### Computed defect formation energy and gap between filled and empty levels for selected tellurium vacancies in crystals that contain sulfur

Using VASP with PBEsol, the defect formation energy and gap between filled and empty levels were calculated for each of 13 tellurium vacancies in crystals that contain sulfur, and the table records the results.

```
crystal     crystal structure                                      defect  defect formation energy (eV)  gap between filled and empty levels (eV)
Zn2TeS                    R3m                Te vacancy, cell of 27 atoms                         1.876                                      0.93
Cd4TeSeS2                 R3m                Te vacancy, cell of 31 atoms                         1.828                                      0.46
Zn3Te2S                  P3m1  Te vacancy (site 2 of 4), cell of 35 atoms                         2.928                                      0.21
Mg3CdTeS3                P3m1                Te vacancy, cell of 31 atoms                         2.457                                      0.72
MgZn3TeS3                P3m1                Te vacancy, cell of 31 atoms                         2.239                                      0.75
Ge2TeS                     Pm                Te vacancy, cell of 31 atoms                         1.496                                      0.17
Cd5Te4S                   R3m  Te vacancy (site 4 of 4), cell of 29 atoms                         2.487                                      0.38
HfTeS                       –         Te vacancy, sheet, cell of 35 atoms                         2.259                                      0.00
PtSnTeSe2S                  –         Te vacancy, sheet, cell of 35 atoms                         1.635                                      0.52
Pb2TeS                   R-3m                Te vacancy, cell of 27 atoms                         2.063                                      0.17
Ga2TeS2                I4_1md                Te vacancy, cell of 29 atoms                         2.036                                      1.72
Pb8Te4Se3S               C2/m  Te vacancy (site 1 of 2), cell of 31 atoms                         2.068                                      0.02
Cd6Te2Se3S               P3m1  Te vacancy (site 1 of 2), cell of 35 atoms                         2.026                                      0.09
```

The gap between filled and empty levels was largest for the Te vacancy in Ga2TeS2 and smallest for the Te vacancy in HfTeS, with values of 1.72 eV and 0.00 eV. The gap between filled and empty levels did not follow the defect formation energy in any clear way here. The defect energies were computed for neutral defects, with atoms exchanged with the pure elements.